### A look at effective electron mass and effective hole mass in sheets that contain tin

None of the values below were measured. The effective electron mass and effective hole mass of these 8 sheets that contain tin were calculated with GLLB-SC in GPAW. These values rest on structures that had already been relaxed with a different method, PBE+D3(BJ).

\begin{tabular}{lrrr}
\hline
crystal & form & electron mass (mₑ) & hole mass (mₑ) \\
\hline
Zr2PtSnS8 & single layer & 0.43 & 0.59 \\
PtSnSeS3 & single layer & 0.52 & 0.57 \\
PtSnSe2S2 & 2 layers & 1.21 & 0.53 \\
Sn2SeS3 & single layer & 0.38 & 0.52 \\
PtSnS4 & 2 layers & 0.59 & 0.51 \\
GeSn3Se4S4 & single layer & 0.40 & 0.38 \\
TiSn2S6 & single layer & 0.82 & 0.38 \\
HfSnSe4 & single layer & 0.52 & 0.31 \\
\hline
\end{tabular}

Zr2PtSnS8 tops the list for effective hole mass with 0.59 mₑ, while HfSnSe4 comes last with 0.31 mₑ. No clear pattern links effective hole mass and effective electron mass among these crystals. PtSnSe2S2 and Sn2SeS3 have nearly the same effective hole mass, 0.53 mₑ and 0.52 mₑ, but clearly different effective electron masses: 1.21 mₑ and 0.38 mₑ. Among the 4 crystals that contain platinum, the mean effective hole mass is 0.55 mₑ. For all the others it is 0.40 mₑ.